# Computed elastic constant C44, minimum optical phonon frequency and elastic constant C12 for crystals of space group R3m

Below are 10 crystals of space group R3m. Their elastic constant C44, minimum optical phonon frequency and elastic constant C12 were calculated with LDA. The program was CP2K.

| crystal | C44 (GPa) | min. optical phonon at Γ (cm⁻¹) | C12 (GPa) |
|---|---|---|---|
| B2PN | 190 | 300.41 | 94.7 |
| AlAsPN | 54 | 121.05 | 122.6 |
| SbAsTeSe2 | 43 | 59.33 | 31.7 |
| Al4As3P | 39 | 61.22 | 48.4 |
| MoAsBr | 26 | 148.83 | 39.7 |
| AsPTe2Se | 21 | 61.77 | 26.8 |
| GeSnBi2Te5 | 14 | 26.95 | 26.5 |
| GaTlGe2Te2 | 14 | 30.62 | 22.1 |
| Sc2Te2Se | 12 | 60.32 | 23.5 |
| Hg2AsBr | 1 | 16.85 | 50.0 |

Crystals with a higher elastic constant C44 mostly have a higher minimum optical phonon frequency as well. An exception is SbAsTeSe2. Its elastic constant C44 of 43 GPa is higher than the 21 GPa of AsPTe2Se. Its minimum optical phonon frequency of 59.33 cm⁻¹ is lower than the 61.77 cm⁻¹ of AsPTe2Se. Averaged over the 5 crystals that contain tellurium, the minimum optical phonon frequency is 47.80 cm⁻¹. Averaged over the others, it is 129.67 cm⁻¹. The highest minimum optical phonon frequency in the table belongs to B2PN, at 300.41 cm⁻¹. The lowest belongs to Hg2AsBr, at 16.85 cm⁻¹. Calculations of this kind do not show whether all of these crystals can be made. Some of them exist only on paper.